**A table of distance to the site's neighbours and change in volume per atom for point defects in crystals that contain molybdenum**

The distance to the site's neighbours and change in volume per atom of 10 point defects in crystals that contain molybdenum fill the table below. None of these numbers is measured. SevenNet 0.13.0 computes them all with SevenNet-0.

```
crystal     crystal structure                                             defect  mean distance to neighbours (Å)  change in volume (%)
TlMo3Te3               P6_3/m                                           16.7% Se                           2.6727                -1.476
TiTa2MoC2                P3m1                         Mn-doped, cell of 24 atoms                           2.0634                -1.271
Ti3MoSi3Ge               Pmm2  8.33% Ga, −2.4% biaxial strain in the (001) plane                           2.7783                -1.054
Zr2HfMoB8                Pmmm                                           12.5% Ta                           2.5119                -0.902
CrMoC2               P6_3/mmc                                           12.5% Co                           2.1041                -0.504
Al10WMo                  P312                         Hg-doped, cell of 36 atoms                           2.8690                 0.946
WMoN2                    P3m1  6.25% S, −1.6% biaxial strain in the (0001) plane                           2.3187                 1.706
Nb2W2Mo                I4/mmm                                             25% Hf                           2.8812                 1.975
CaMoO4                 I4_1/a                          S-doped, cell of 24 atoms                           2.1748                 4.938
MgMoO4                   P2/c                                            6.25% P                           2.2346                10.587
```

This set of crystals reveals no clear connection between the change in volume per atom and the distance to the site's neighbours. On average, the distance to the site's neighbours comes to 2.6896 Å for the 3 crystals that contain tungsten and to 2.3628 Å for the rest.